Electron affinity, minimum direct gap and ionisation energy of films that contain zinc

All values of electron affinity, minimum direct gap and ionisation energy in this table come from HSE06@PBE calculations performed with GPAW 26.7.0 on 11 films that contain zinc. Before these calculations, the structures had been relaxed with PBEsol.

| crystal | crystal structure | film | electron affinity (eV) | minimum direct gap (eV) | ionisation energy (eV) |
|---|---|---|---|---|---|
| Zn5Si5C5S3O2(11-20) | – | 8 Å, O at the surface | 3.7 | 1.40 | 5.08 |
| ZnSiCS(11-20) | – | 8 Å, S at the surface | 3.7 | 1.85 | 5.37 |
| ZnCd2Te2S(11-20) | P3m1 | 8.6 Å | 3.6 | 2.26 | 5.88 |
| Zn2AsI(11-20) | P3m1 | 8.3 Å | 3.2 | 2.42 | 5.66 |
| ZnBeTeS(010) | Cm | 5.8 Å | 3.8 | 2.65 | 6.23 |
| Zn3Te2S(11-20) | P3m1 | 6.2 Å | 3.5 | 2.77 | 5.99 |
| MgZn2HgS4(11-20) | P3m1 | 5.9 Å | 3.6 | 3.24 | 6.79 |
| MgZn2CdS4(11-20) | P3m1 | 9.8 Å | 3.4 | 3.36 | 6.72 |
| Li2ZnGeO4(010) | C2/m | 4.4 Å | 3.4 | 3.39 | 6.83 |
| ZnPbS2(010) | Cm | 3.7 Å | 2.7 | 3.51 | 6.21 |
| Zn2Te3O8(001) | C2/c | 5.8 Å | 2.2 | 4.88 | 7.06 |

In most cases, a larger minimum direct gap goes together with a smaller electron affinity. Compared with Zn2AsI(11-20), MgZn2HgS4(11-20) has a larger minimum direct gap (3.24 eV vs. 2.42 eV) and still a larger electron affinity (3.6 eV vs. 3.2 eV), contrary to the trend. A further counterexample is given by ZnBeTeS(010) relative to ZnCd2Te2S(11-20). Here the larger minimum direct gap belongs to ZnBeTeS(010) (2.65 eV vs. 2.26 eV), and yet ZnBeTeS(010) has a larger electron affinity, 3.8 eV as opposed to 3.6 eV. At the upper end of the range of electron affinity lies ZnBeTeS(010) with 3.8 eV, and at the lower end Zn2Te3O8(001) with 2.2 eV.